A table of density, minimum direct gap and lattice parameter a for crystals of space group I4_1/a

Each row is one of 7 crystals of space group I4_1/a, with its density, minimum direct gap and lattice parameter a as calculated with LDA in VASP 6.6.1.

```
crystal   density (g/cm³)  minimum direct gap (eV)  a (Å)
SrAu2O4               9.6                     1.67   6.10
AgTcO4                6.1                     1.22   5.14
SiGeS4                3.1                     1.30   4.80
SrAu2Se4              7.8                     0.48   7.38
ThGeO4                8.2                     4.05   5.13
SrAu2S4               6.8                     0.96   7.09
ZrHfO4                8.7                     4.15   5.01
```

If we look down the lattice parameter a column, SrAu2Se4 has the largest lattice parameter a, 7.38 Å, while SiGeS4 has the smallest lattice parameter a, 4.80 Å. Broadly, crystals with a larger lattice parameter a have a smaller minimum direct gap, though not every pair follows this.

Not every pair fits. With 5.13 Å, ThGeO4 has a larger lattice parameter a than SiGeS4 (4.80 Å), and still its minimum direct gap of 4.05 eV is larger than that of SiGeS4, 1.30 eV. A pair worth pointing out is AgTcO4 and ThGeO4, whose lattice parameter a is nearly equal at 5.14 Å and 5.13 Å while their minimum direct gap clearly isn't, at 1.22 eV and 4.05 eV.